GPAW 26.7.0 calculations with PBEsol give the density of states near the Fermi level and work function of the 10 films that contain vanadium listed here.

| crystal | crystal structure | film | DOS within 0.2 eV of the Fermi level (states/eV per atom) | work function (eV) |
|---|---|---|---|---|
| VW2Si6(010) | Immm | 11.7 Å | 0.6 | 4.429 |
| VNi2(001) | – | 8 Å, Ni at the surface | 1.4 | 5.015 |
| ZrV2N3(10-10) | P-3m1 | 10.4 Å | 0.6 | 4.342 |
| Nb3VC4(110) | – | 13 Å, V at the surface | 0.5 | 4.331 |
| VIr(110) | – | 8 Å, Ir at the surface | 1.3 | 4.907 |
| Ti2VSi2Ge(001) | – | 9 Å, V at the surface | 1.0 | 4.430 |
| VGaC2(11-20) | P3m1 | 6.7 Å | 0.5 | 4.237 |
| VNiAg(001) | – | 8 Å, Ag at the surface | 0.9 | 4.516 |
| Ta2V(110) | I4/mmm | 11.2 Å | 1.4 | 4.796 |
| VNi2H3(001) | – | 11 Å, V at the surface | 0.6 | 4.265 |

- A larger work function tends to go with a higher density of states near the Fermi level.
- Nb3VC4(110) and VNi2H3(001) run against this trend. The work function of Nb3VC4(110) is larger (4.331 eV against 4.265 eV), but its density of states near the Fermi level is lower (0.5 states/eV per atom against 0.6 states/eV per atom).
- VW2Si6(010) and Ti2VSi2Ge(001) match closely in work function, at 4.429 eV and 4.430 eV, yet their densities of states near the Fermi level are 0.6 states/eV per atom and 1.0 states/eV per atom.